**Crystals of space group P4/mmm that contain oxygen: density and volume per atom**

The table lists the density and volume per atom of 9 crystals of space group P4/mmm that contain oxygen, calculated with PBE in VASP 6.6.1. The column of mean atomic mass is derived from the formula alone. PBE: volumes usually slightly too large, densities slightly too low.

| crystal | density (g/cm³) | mean atomic mass (u) | volume per atom (Å³) |
|---|---|---|---|
| NaAuO | 8.0 | 78.65 | 16.4 |
| Ba2NbPO6 | 5.9 | 49.45 | 13.9 |
| RbNaTa2O6 | 7.2 | 56.64 | 13.0 |
| LiScFe2O4 | 4.6 | 28.45 | 10.2 |
| LaAl2FeO6 | 5.5 | 34.47 | 10.4 |
| VPbSeO2 | 7.6 | 73.82 | 16.2 |
| ReWO6 | 7.0 | 58.26 | 13.9 |
| MgAl2PbO6 | 6.0 | 38.15 | 10.6 |
| RbLaTi2O6 | 5.6 | 41.61 | 12.4 |

NaAuO has the largest volume per atom in the table, 16.4 Å³, and LiScFe2O4 the smallest, 10.2 Å³. The mean atomic mass tends to be higher where the volume per atom is larger. Counterexample: Ba2NbPO6 and RbNaTa2O6. Volume per atom: 13.9 Å³ and 13.0 Å³. Mean atomic mass: 49.45 u and 56.64 u. So Ba2NbPO6 has the larger volume per atom and yet the lower mean atomic mass.